### Table of formation energy, mean nearest-neighbour distance and density for crystals that contain copper

For 19 crystals that contain copper, the formation energy, mean nearest-neighbour distance and density were calculated with PBEsol in SIESTA. The results are listed in the table below.

```
crystal,formation energy (eV/atom),mean nearest-neighbour distance (Å),density (g/cm³)
Cu12Sn3Sb (Pmm2),0.01,2.5840,9.24
NiCu3Ag2Sn2 (Pm),0.04,2.6466,9.58
Ni3Cu3Sn2 (Pmm2),-0.07,2.5686,9.52
LiCu2Si (Heusler),-0.26,2.4587,5.88
Ba2CuHgO4 (P4/mmm),-1.79,2.1451,7.10
Zn2CuO3 (P6_3mc),-1.13,1.9566,5.73
Mg3CuO4 (Pm-3m),-2.29,2.1105,4.43
Cu2HgSnSeS3 (Cm),-0.32,2.3599,5.85
Cu3PSe4 (P-43m),0.01,2.3731,5.42
Al3CuTe2S3 (P-62m),-0.36,2.3305,3.29
Cu3Bi2PS6 (P-3m1),-0.19,2.5580,6.47
LiCuAg (Imma),0.01,2.6331,6.25
RbNaCuBr4 (I-4m2),-1.12,2.6351,3.36
ScTlCu2O4 (P-3m1),-1.50,1.9150,6.57
GaCuS2 (R-3m),-0.38,2.2162,4.25
NaCu4SO3 (P3m1),-0.49,2.0133,5.39
Li2CuSb (Heusler),-0.27,2.7076,5.41
Cu3Au3Sn2 (Pm),-0.02,2.7068,12.74
NiCuSn8 (C222),-0.05,2.7167,7.71
```

Crystals with a higher formation energy tend to have a larger mean nearest-neighbour distance. Cu3PSe4 and Li2CuSb run against this tendency. Although the formation energy of Cu3PSe4 is higher, 0.01 eV/atom as against -0.27 eV/atom, its mean nearest-neighbour distance (2.3731 Å) is smaller than that of Li2CuSb (2.7076 Å). Compare Zn2CuO3 and RbNaCuBr4. Their formation energies, -1.13 eV/atom and -1.12 eV/atom, are close, while their mean nearest-neighbour distances, 1.9566 Å and 2.6351 Å, differ markedly.